# Crystals that contain tungsten compared by volume per atom, density of states near the Fermi level and density

VASP 6.6.1 calculations at the PBEsol level gave the volume per atom, density of states near the Fermi level and density of 13 crystals that contain tungsten shown in the table.

| crystal | structure | volume per atom (Å³) | DOS within 0.2 eV of the Fermi level (states/eV per atom) | density (g/cm³) |
|---|---|---|---|---|
| Co3Cu3W2 | Amm2 | 11.8 | 0.877 | 12.93 |
| TaWMo | Fmm2 | 16.1 | 0.474 | 15.80 |
| Ti2W3 | I4/mmm | 15.8 | 1.175 | 13.59 |
| CrW2 | P-3m1 | 14.7 | 0.877 | 15.83 |
| TiAl3Ni3W | R3m | 13.1 | 0.469 | 7.73 |
| NbW4 | I4/mmm | 16.0 | 0.340 | 17.16 |
| HfTa3WC5 | Imm2 | 11.0 | 0.329 | 14.55 |
| NiW | P4/mmm | 13.0 | 0.909 | 15.53 |
| TaNbWC3 | Imm2 | 10.7 | 0.389 | 12.74 |
| WC | zinc blende | 12.7 | 0.488 | 12.81 |
| V2ReW | Heusler | 13.9 | 0.430 | 14.14 |
| Cr2WMoN4 | Pmm2 | 9.1 | 0.632 | 10.08 |
| Ta2VW3 | Cmmm | 15.8 | 0.753 | 16.89 |

With 16.1 Å³, TaWMo has the largest volume per atom in the table, while Cr2WMoN4 has the smallest, 9.1 Å³. Crystals with a larger volume per atom mostly also have a higher density. TiAl3Ni3W has a larger volume per atom than HfTa3WC5 (13.1 Å³ against 11.0 Å³), but its density is lower (7.73 g/cm³ against 14.55 g/cm³). The same kind of exception occurs for Ti2W3 and NiW. Although Ti2W3 has the larger volume per atom of the two (15.8 Å³ against 13.0 Å³), its density is lower: 13.59 g/cm³ against 15.53 g/cm³. Mean atomic mass divided by volume per atom gives the density. With units of u and Å³, a factor of 1.6605 is needed to express it in g/cm³. Separating the 3 crystals that contain carbon from the others gives mean volumes per atom of 11.5 Å³ and 13.9 Å³, respectively. TiAl3Ni3W and NiW differ little in volume per atom (13.1 Å³ against 13.0 Å³) but clearly in density (7.73 g/cm³ against 15.53 g/cm³).